For 13 crystals that contain aluminium, the volume per atom and density were calculated with SevenNet-0 using SevenNet 0.13.0. The results are given in the table below. The mean atomic mass in the table was obtained from the chemical formula and was not a result of the calculations.

\begin{tabular}{lrrr}
\hline
crystal & volume per atom (Å³) & mean atomic mass (u) & density (g/cm³) \\
\hline
ScAlIn2N4 (Pmm2) & 11.68 & 44.70 & 6.35 \\
AlGaIn2Cd2O8 (C2/m) & 12.89 & 48.51 & 6.25 \\
Al2InAsN4 (P-42m) & 12.90 & 37.47 & 4.82 \\
Al2CuIr (P6\_3mc) & 14.66 & 77.43 & 8.77 \\
Al8Cu3Rh (C2) & 15.05 & 42.45 & 4.68 \\
TiAl2Ag (I-4m2) & 16.46 & 52.43 & 5.29 \\
Zr3AlN (Cmcm) & 17.66 & 62.93 & 5.92 \\
Al2GaAs3 (Immm) & 18.85 & 58.08 & 5.12 \\
AlInSbN (R3m) & 22.04 & 69.39 & 5.23 \\
Al2Ga2InAs2P3 (Cm) & 22.82 & 55.10 & 4.01 \\
AlIn2P3 (P3m1) & 24.44 & 58.26 & 3.96 \\
Al2Ga3Sb2As3 (I-4m2) & 26.07 & 73.14 & 4.66 \\
Al4In2Sb4AsP (P3m1) & 29.11 & 77.54 & 4.42 \\
\hline
\end{tabular}

In most cases, a higher density was accompanied by a smaller volume per atom. An exception was Zr3AlN, whose density of 5.92 g/cm³ exceeded the 4.82 g/cm³ of Al2InAsN4, while its volume per atom of 17.66 Å³ was larger than the 12.90 Å³ of Al2InAsN4. Despite taking up more volume per atom, Zr3AlN is denser than Al2InAsN4. Its atoms weigh 62.93 u on average, compared with 37.47 u for Al2InAsN4, and this accounts for the difference. Of the crystals in the table, Al2CuIr had the highest density (8.77 g/cm³) and AlIn2P3 the lowest density (3.96 g/cm³).